This table gives calculated values of the electron affinity, band gap and ionisation energy for 9 films that contain zinc. All calculations were carried out with PBE+D3(BJ) in CP2K. The geometries come from an earlier relaxation with PBEsol.

```
crystal           crystal structure   film  electron affinity (eV)  band gap (eV)  ionisation energy (eV)
CdZnS2(11-20)                   R3m  7.9 Å                     4.0          2.055                   6.038
ZnGaTlO4(11-20)                 R3m  5.1 Å                     5.2          0.699                   5.885
ZnO(10-10)                 wurtzite  8.4 Å                     4.8          1.061                   5.846
MgZn3O4(11-20)                  R3m  8.1 Å                     4.1          1.581                   5.725
MgZn2O3(11-20)                 P3m1  4.8 Å                     3.7          1.966                   5.714
ZnSiP2(11-20)                  P3m1  7.5 Å                     4.7          0.489                   5.184
HgZnTe2(11-20)                  R3m  4.4 Å                     3.4          1.695                   5.134
ZnCdHgTe3(11-20)               P3m1  6.7 Å                     3.5          1.523                   5.054
LiZnN(110)             half-Heusler  8.6 Å                     3.2          0.652                   3.837
```

Crystals with a larger electron affinity tend to have a higher ionisation energy as well, although the trend is not perfect. Compare ZnO(10-10) with CdZnS2(11-20): ZnO(10-10) has the larger electron affinity (4.8 eV against 4.0 eV) but the lower ionisation energy (5.846 eV against 6.038 eV). The mean ionisation energy is 5.793 eV among the 4 crystals that contain oxygen and 5.049 eV among the remainder. Of the crystals in the table, CdZnS2(11-20) has the highest ionisation energy (6.038 eV) and LiZnN(110) the lowest ionisation energy (3.837 eV).